We calculated the volumes per atom for 7 crystals that contain niobium and collected the results in the table below. The method was PBE, and the program was VASP. We did not calculate the mean atomic mass. It came straight from the formula of each crystal.

| crystal | volume per atom (Å³) | mean atomic mass (u) |
|---|---|---|
| Ti6NbN7 (R-3m) | 9.77 | 34 |
| ZrNbGeO6 (P3m1) | 11.24 | 39 |
| LiNbO3 (P4/mbm) | 11.53 | 30 |
| Nb2AlGa5 (Cmmm) | 16.00 | 70 |
| BaNb2V2O11 (R-3m) | 16.19 | 38 |
| ZrHfNb2Se8 (P2/m) | 21.97 | 91 |
| ScNbSn2 (Pmn2_1) | 22.15 | 94 |

The volume per atom and the mean atomic mass tended to move together. Crystals whose volume per atom was larger mostly had a mean atomic mass that was higher. The trend breaks for LiNbO3 and Ti6NbN7. Although the volume per atom of LiNbO3 is larger (11.53 Å³, compared with 9.77 Å³ for Ti6NbN7), the mean atomic mass of LiNbO3 is lower (30 u, compared with 34 u).

The volumes we obtained with PBE were likely to be a little larger than measured ones, so the densities were likely a little too low.